**Change in volume per atom and distance to the site's neighbours of point defects in crystals that contain nitrogen**

Let's look at 8 point defects in crystals that contain nitrogen. We use tblite 0.8.0 with GFN1-xTB to calculate their change in volume per atom and distance to the site's neighbours, and the table sums them up.

| crystal | crystal structure | defect | change in volume (%) | mean distance to neighbours (Å) |
|---|---|---|---|---|
| Si5SnN8 | Pm | 12.5% O | 3.68 | 1.683 |
| V3CN2 | P-3m1 | O-doped, cell of 24 atoms | 0.05 | 2.066 |
| Si5GeN8 | R-3m | Sn-doped, cell of 28 atoms | 1.56 | 2.097 |
| ScTi3N4 | Cmmm | 6.25% C | 0.58 | 2.107 |
| TiVCN | R3m | Hf-doped, cell of 28 atoms | 1.18 | 2.193 |
| Ti7C3N4 | R3m | 14.3% Zr | 0.91 | 2.207 |
| Ti3CN2 | P-3m1 | F-doped, cell of 24 atoms | 1.91 | 2.214 |
| Ti2CN | P-3m1 | 12.5% Hf | 1.80 | 2.215 |

We find no clear link between change in volume per atom and distance to the site's neighbours across this table. Si5SnN8 with 12.5% O has the largest change in volume per atom in the table, 3.68 %, and O-doped V3CN2 has the smallest, 0.05 %.